# The c-axis Drude plasma energy, elastic constant C33 and product of resistivity and mean free path of crystals that contain vanadium

Calculations with PBEsol in the unnamed code give the c-axis Drude plasma energy, elastic constant C33 and product of resistivity and mean free path for each of the 9 crystals that contain vanadium in the table.

| crystal | structure | c-axis Drude plasma energy (eV) | C33 (GPa) | resistivity × mean free path (×10⁻¹⁶ Ω m²) |
|---|---|---|---|---|
| VWC2 | P-3m1 | 4.991 | 696 | 7.845 |
| Nb2VCN2 | P-6m2 | 1.692 | 833 | 14.639 |
| VWGe | I4mm | 6.286 | 387 | 7.883 |
| HfVB2 | P4/mmm | 5.986 | 473 | 9.245 |
| TaVMoP3 | P-6 | 3.761 | 441 | 15.103 |
| VSiGe | I4mm | 4.035 | 345 | 12.262 |
| TiVSi | P4/nmm | 2.785 | 350 | 11.419 |
| TaVCN | P-6m2 | 7.321 | 671 | 9.196 |
| TiTaVC3 | I4mm | 5.695 | 665 | 8.553 |

No crystal in the table has an elastic constant C33 above that of Nb2VCN2, which is 833 GPa, and none has one below that of VSiGe, which is 345 GPa. Comparing the elastic constant C33 with the product of resistivity and mean free path, no clear pattern appears in these data. If we take only the 4 crystals that contain carbon, the mean elastic constant C33 is 716 GPa. The crystals outside this group give a mean of 399 GPa.